A table of density and volume per atom for crystals that contain silver

Every value in the table below is a calculated one: VASP was used with AM05 to obtain the density and volume per atom of 16 crystals that contain silver.

| crystal | density (g/cm³) | volume per atom (Å³) |
|---|---|---|
| Cu5AgSn6 (P-3m1) | 8.3 | 18.95 |
| CuAgRu2 (P2/m) | 11.4 | 13.64 |
| ThAg2 (P6/mmm) | 11.3 | 21.99 |
| K2VAgSe4 (Fddd) | 3.9 | 29.13 |
| Ag2PdO2 (Immm) | 8.8 | 13.37 |
| InAgSe2 (P-4m2) | 5.7 | 27.58 |
| LaAg2 (P6/mmm) | 8.4 | 23.45 |
| AlNiAgPt (F-43m) | 11.6 | 13.93 |
| In2Ag (I4/mcm) | 8.6 | 21.77 |
| AgPbAs (P4_2/mmc) | 7.8 | 27.65 |
| Sc2CuAg (Heusler) | 6.0 | 18.13 |
| AlAgTe2 (I-42d) | 5.4 | 30.21 |
| AlNiAgPt (Pmmm) | 11.8 | 13.71 |
| InAgSe2 (R-3m) | 7.3 | 21.78 |
| InAgSeS (R3m) | 6.8 | 20.50 |
| Ag3Sb (Pmm2) | 9.8 | 18.80 |

AlNiAgPt (Pmmm) stands out with the highest density in the table (11.8 g/cm³), while the lowest density belongs to K2VAgSe4 (3.9 g/cm³). Crystals with a larger volume per atom tend to have a lower density, although the trend is not strict. Not every pair follows this pattern. Compare ThAg2 and Sc2CuAg: ThAg2 has the larger volume per atom, 21.99 Å³ to 18.13 Å³, and still its density, 11.3 g/cm³, is higher than the 6.0 g/cm³ of Sc2CuAg. To obtain a density, we divide the mean atomic mass by the volume per atom. For a mass in u and a volume in Å³, a factor of 1.6605 converts the result to g/cm³. In volume per atom, ThAg2 and InAgSe2 (R-3m) hardly differ (21.99 Å³ and 21.78 Å³). In density, on the other hand, they are clearly different (11.3 g/cm³ and 7.3 g/cm³). Taking the mean density of the 4 crystals that contain selenium gives 5.9 g/cm³, and the same mean for all the others gives 9.1 g/cm³.

A word of caution: calculations like these say nothing about whether every crystal here can be made, and some of them are known only on paper.